The table below lists net spin moment per atom and volume per atom for 14 crystals of two elements, all calculated with AM05 in VASP.

```
crystal             net moment per atom (μB)  volume per atom (Å³)
VO2 (rutile)                             0.3                  9.70
Ru2Si (P6_3/mmc)                         0.0                 12.92
NiPt (R-3m)                              0.5                 12.92
CrSi (zinc blende)                       1.0                 19.56
Co3Pt (Cu3Au type)                       1.4                 11.65
MnS2 (Pnnm)                              0.0                 13.40
GaNi3 (Cu3Au type)                       0.2                 10.95
YNi5 (P6/mmm)                            0.2                 13.00
NiPd (WC type)                           0.5                 12.70
MnNi (CsCl type)                         2.1                 11.78
CoPd (WC type)                           1.1                 12.70
NiCu (R-3m)                              0.1                 10.74
NiAu (R-3m)                              0.2                 13.88
TiAg3 (P6_3/mmc)                         0.2                 16.64
```

Across these crystals, net spin moments per atom and volumes per atom vary without evident connection.